Below are the calculated band gap, ionisation energy and electron affinity of 16 films that contain oxygen. The calculations used r2SCAN+rVV10 as implemented in VASP. Structural relaxation was carried out in advance with PBEsol, and the values were calculated for those structures.

| crystal | crystal structure | film | band gap (eV) | ionisation energy (eV) | electron affinity (eV) |
|---|---|---|---|---|---|
| YCuO2(11-20) | R-3m | 3.5 Å | 2.75 | 4.91 | 2.16 |
| MgZnO2(001) | I4_1/amd | 10.6 Å | 1.94 | 4.66 | 2.72 |
| SiGeO4(010) | Cmmm | 6.1 Å | 3.10 | 8.38 | 5.28 |
| SiO2(0001) | P3_121 | 10.9 Å | 4.29 | 8.69 | 4.40 |
| SrZrO3(001) | Pnma | 11.5 Å | 4.28 | 6.07 | 1.78 |
| LiHC2O2(010) | P-1 | 9.4 Å | 3.40 | 6.63 | 3.23 |
| RbSO2F(001) | P2_1/m | 20.4 Å | 4.44 | 6.56 | 2.12 |
| HfSO(001) | P2_13 | 11.3 Å | 2.48 | 5.29 | 2.82 |
| Li2AlGaO4(010) | C2/m | 5.7 Å | 3.63 | 6.46 | 2.83 |
| La2O3(10-11) | P-3m1 | 8.9 Å | 1.54 | 2.36 | 0.83 |
| LuNbO4(001) | P2/c | 5.2 Å | 4.42 | 7.63 | 3.21 |
| HfO2(001) | P2_1/c | 10.3 Å | 4.23 | 7.44 | 3.21 |
| MgO(110) | rock salt | 13.4 Å | 2.62 | 4.87 | 2.25 |
| Li2SnO3(100) | Cmc2_1 | 10.1 Å | 2.84 | 6.53 | 3.69 |
| Al2CO(11-20) | P-6m2 | 3.5 Å | 2.47 | 5.69 | 3.21 |
| TiGe2O6(001) | C2 | 11.6 Å | 4.08 | 8.73 | 4.65 |

As a rule, though not without exceptions, the band gap is larger for crystals whose ionisation energy is higher. The comparison of SiGeO4(010) with SrZrO3(001) runs against the tendency: the ionisation energy of SiGeO4(010) is higher (8.38 eV against 6.07 eV), whereas its band gap is smaller (3.10 eV against 4.28 eV). For RbSO2F(001) and Li2SnO3(100), the ionisation energy is nearly equal (6.56 eV against 6.53 eV), whereas the band gap differs markedly (4.44 eV against 2.84 eV).